## Density and mean nearest-neighbour distance across crystals that contain molybdenum

What follows is a table of 16 crystals that contain molybdenum. The density and mean nearest-neighbour distance in it were calculated at the PBEsol level with Quantum ESPRESSO. The mean atomic mass isn't a calculated result. It follows directly from the chemical formula.

| crystal | structure | density (g/cm³) | mean nearest-neighbour distance (Å) | mean atomic mass (u) |
|---|---|---|---|---|
| Al2Co3Mo | P4/mmm | 7.8 | 2.45 | 54 |
| TaNbMoP3 | R3 | 8.5 | 2.49 | 77 |
| ZrMo2 | cubic Laves | 8.8 | 2.81 | 94 |
| Hf3WMo2C3N3 | P31m | 12.5 | 2.20 | 82 |
| CaMoO3 | Cmcm | 5.6 | 2.08 | 37 |
| ScTi6Mo | P-6m2 | 5.2 | 2.85 | 54 |
| AgMo | P4/nmm | 10.5 | 2.67 | 102 |
| Hf2MoCN2 | P3m1 | 12.3 | 2.18 | 82 |
| MoB4 | Immm | 5.5 | 1.86 | 28 |
| CrMo | Cmmm | 9.2 | 2.57 | 74 |
| NaLiTiMoO6 | R3 | 4.2 | 1.89 | 27 |
| W7Mo | Pm-3 | 18.1 | 2.59 | 173 |
| NbMoN2 | P4/mmm | 8.9 | 2.17 | 54 |
| WMoSi4 | P2 | 8.2 | 2.55 | 65 |
| TaMoN2 | P4/mmm | 12.4 | 2.16 | 76 |
| Rb2MoO4 | C2/m | 4.0 | 2.07 | 47 |

Density and mean atomic mass broadly move in the same direction in this set: a higher density tends to come with a higher mean atomic mass. Compare TaMoN2 with ZrMo2. Although TaMoN2 has the higher density, 12.4 g/cm³ against 8.8 g/cm³, its mean atomic mass of 76 u is lower than that of ZrMo2, 94 u. ZrMo2 is less dense than TaMoN2 despite having heavier atoms. With a volume per atom of 17.8 Å³ against 10.2 Å³, the extra room explains the difference. Averaged over the 3 crystals that contain oxygen, the density comes to 4.6 g/cm³, compared with 9.8 g/cm³ for the remaining ones. Not every crystal in this list can necessarily be made. Calculations of this kind cannot show that, and some of the entries exist only on paper.